Calculated band gap, mean nearest-neighbour distance and ionisation energy for single layers

Listed here are 9 single layers together with their band gap, mean nearest-neighbour distance and ionisation energy, which were obtained from WC calculations in GPAW.

| crystal | band gap (eV) | mean nearest-neighbour distance (Å) | ionisation energy (eV) |
|---|---|---|---|
| KF | 5.26 | 2.5908 | 5.991 |
| BN | 4.67 | 1.4448 | 5.886 |
| CsF | 4.46 | 2.8694 | 5.154 |
| PbI2 | 2.43 | 3.2151 | 6.306 |
| Tl2S | 1.25 | 2.8707 | 4.739 |
| Tl2Se | 1.04 | 2.9836 | 4.346 |
| Tl2O | 0.70 | 2.5130 | 4.873 |
| K2O | 0.66 | 2.6053 | 1.669 |
| MnSb2Te2Se2 | 0.19 | 2.7981 | 4.800 |

- In most cases, a larger band gap goes together with a higher ionisation energy.
- One deviation concerns BN and PbI2, where the band gap is larger for BN (4.67 eV, compared with 2.43 eV for PbI2) but the ionisation energy of BN (5.886 eV) is lower than that of PbI2 (6.306 eV).
- Tl2S and Tl2O provide a further exception: with 1.25 eV, the band gap of Tl2S is larger than the 0.70 eV of Tl2O, while the ionisation energy of Tl2S, at 4.739 eV, is lower than that of Tl2O (4.873 eV).
- Among these crystals, PbI2 has the highest ionisation energy, 6.306 eV, and K2O the lowest ionisation energy, 1.669 eV.